**The formation energy and volume per atom of crystals that contain antimony**

CP2K was used with PBE to calculate the formation energy and volume per atom of 6 crystals that contain antimony. The table gives the results.

| crystal | structure | formation energy (eV/atom) | volume per atom (Å³) |
|---|---|---|---|
| SnSb2Te2S2 | I-4m2 | -0.0480 | 29.445 |
| BaSrPt2Sb6 | Amm2 | -0.4810 | 28.892 |
| Re2SbS2 | P2_1/m | -0.1046 | 18.967 |
| YCd4SbO4 | P4/mmm | -1.1575 | 18.759 |
| NiSb | NiAs type | -0.1710 | 18.062 |
| WSbO5 | Pnma | -1.4786 | 17.506 |

The formation energy ranges from -1.4786 eV/atom for WSbO5 to -0.0480 eV/atom for SnSb2Te2S2. In most pairs of crystals, the one with the higher formation energy also has the larger volume per atom. Re2SbS2 is an exception. Its formation energy is higher than that of BaSrPt2Sb6, -0.1046 eV/atom against -0.4810 eV/atom. Yet its volume per atom is smaller, 18.967 Å³ against 28.892 Å³.